For 9 crystals that contain iodine, the mean nearest-neighbour distance and density given below were calculated at the PBEsol level using VASP 6.6.1.

\begin{tabular}{lrrr}
\hline
crystal & structure & mean nearest-neighbour distance (Å) & density (g/cm³) \\
\hline
KLiI2 & P4/mmm & 3.2944 & 3.5 \\
NaTlSn2I6 & P4/mmm & 3.2870 & 4.5 \\
CsRbAgSbI6 & P4mm & 3.1307 & 4.8 \\
Tl2ICl & Amm2 & 3.0845 & 7.0 \\
K2YCuI6 & Fm-3m & 3.0677 & 4.3 \\
Sn2SbI & P3m1 & 3.0516 & 5.4 \\
CsRbSnI5Cl & Imm2 & 3.0254 & 4.5 \\
Na3CuI4 & P-43m & 2.7701 & 3.4 \\
Na2Li2I2O & I4/mmm & 2.2808 & 3.6 \\
\hline
\end{tabular}

Among the crystals listed, Tl2ICl has the highest density (7.0 g/cm³) and Na3CuI4 the lowest (3.4 g/cm³). No clear relation between mean nearest-neighbour distance and density is evident in this table.

Tl2ICl and Sn2SbI have nearly the same mean nearest-neighbour distance (3.0845 Å and 3.0516 Å) but clearly different values of density (7.0 g/cm³ and 5.4 g/cm³). Separating the table into the 3 crystals that contain sodium and the rest gives mean values of density of 3.8 g/cm³ and 4.9 g/cm³, respectively.